**Table of minimum direct gaps for crystals that contain beryllium**

For 12 crystals that contain beryllium, minimum direct gaps were calculated with PBEsol in GPAW 26.7.0 with local orbitals and are given in the table. Before these calculations, the structures had been relaxed with r2SCAN. The mean atomic mass came from the formula, not from the calculations.

| crystal | minimum direct gap (eV) | mean atomic mass (u) |
|---|---|---|
| BeSiN2 (Pca2_1) | 4.87 | 16.28 |
| Be2SeS (I-42d) | 4.39 | 32.26 |
| BeSiN2 (I-42d) | 3.44 | 16.28 |
| Be4Te3Se (P-4m2) | 3.15 | 62.23 |
| Zn2BeS3 (P3m1) | 2.67 | 39.33 |
| NaBeP (P6_3/mmc) | 1.75 | 20.99 |
| NaBeSb (P6_3/mmc) | 1.69 | 51.25 |
| NaBeAs (P6_3/mmc) | 1.45 | 35.64 |
| CaBe2As2 (P-3m1) | 1.31 | 41.59 |
| Zn2BeTeSe2 (P3m1) | 1.28 | 70.89 |
| ZnBeHgS3 (P3m1) | 0.81 | 61.86 |
| NaBeBi (P6_3/mmc) | 0.79 | 80.33 |

In most pairs of crystals, the one with the higher mean atomic mass had the smaller minimum direct gap. The comparison of Be4Te3Se with NaBeAs ran the other way. With 62.23 u against 35.64 u, Be4Te3Se had the higher mean atomic mass, yet its minimum direct gap of 3.15 eV was larger than the 1.45 eV of NaBeAs. Of the crystals listed, BeSiN2 (Pca2_1) had the largest minimum direct gap, 4.87 eV, and NaBeBi the smallest minimum direct gap, 0.79 eV. Going down the group in NaBeP 1.75 eV, NaBeAs 1.45 eV, NaBeSb 1.69 eV, NaBeBi 0.79 eV, the minimum direct gap followed no single direction.